Films with (110) faces: surface energy, ionisation energy and mean nearest-neighbour distance

PBE calculations in VASP gave the surface energy, ionisation energy and mean nearest-neighbour distance listed here for 13 films with (110) faces.

```
crystal         crystal structure    film  surface energy (J/m²)  ionisation energy (eV)  mean nearest-neighbour distance (Å)
CdS(110)              zinc blende  12.6 Å                  0.347                   6.002                               2.5233
Rb2BrCl(110)               P4/mmm  14.5 Å                  0.149                   5.369                               3.4705
AlAs(110)             zinc blende  12.2 Å                  0.711                   5.323                               2.4635
SnS2(110)                    Pa-3   6.8 Å                 -0.076                   5.304                               2.4107
ZnTe(110)             zinc blende   6.6 Å                  0.261                   5.254                               2.6284
InCuSe2(110)                I-42d   8.3 Å                  0.315                   5.022                               2.4425
Sb4Te3Se3(110)               C2/m   3.5 Å                  0.333                   4.989                               2.7300
Na2HgO2(110)               I4/mmm   4.9 Å                  0.220                   4.772                               2.1402
ScAuGe(110)          half-Heusler   4.4 Å                  1.193                   4.160                               2.6550
Sc4InN5(110)               I4/mmm   9.1 Å                  1.029                   3.834                               2.2073
CaO(110)                rock salt   5.1 Å                  1.617                   3.266                               2.3475
YScN2(110)                 P4/mmm   9.5 Å                  0.899                   3.151                               2.2512
HfC(110)              zinc blende  14.3 Å                  1.961                   3.124                               2.1444
```

CdS(110) tops the table in ionisation energy with 6.002 eV, while HfC(110) is at the bottom with 3.124 eV. A higher ionisation energy tends to go with a lower surface energy.

Not all crystals follow this. AlAs(110) has a higher ionisation energy than Na2HgO2(110) (5.323 eV against 4.772 eV) but a higher surface energy (0.711 J/m² against 0.220 J/m²). The ionisation energy averages 3.715 eV among the 3 crystals that contain scandium and 4.843 eV among the rest. Similar ionisation energy does not mean similar surface energy: YScN2(110) and HfC(110) have 3.151 eV and 3.124 eV, but 0.899 J/m² and 1.961 J/m².